Results for crystals of space group Cmmm: minimum direct gaps

Below are minimum direct gaps for 6 crystals of space group Cmmm, as obtained from calculations with RPBE in SIESTA. All structures were first relaxed with PBEsol and then used as input. Mean atomic masses are derived from the formulas, not from the calculations.

```
crystal,mean atomic mass (u),minimum direct gap (eV)
HfTiO4,48.39,2.2
NbGaO4,37.77,1.6
TiGeO4,30.75,1.3
Al7InN8,25.98,3.9
YAl7N8,24.36,3.2
Al7GaN8,23.17,3.9
```

The data show a tendency for minimum direct gap to decrease as mean atomic mass increases: entries with a higher mean atomic mass mostly have a smaller minimum direct gap. Compared with TiGeO4, HfTiO4 has a higher mean atomic mass (48.39 u against 30.75 u) but a larger minimum direct gap (2.2 eV against 1.3 eV), contrary to the tendency. Separating the 3 crystals that contain oxygen from the others gives mean minimum direct gaps of 1.7 eV and 3.7 eV, respectively.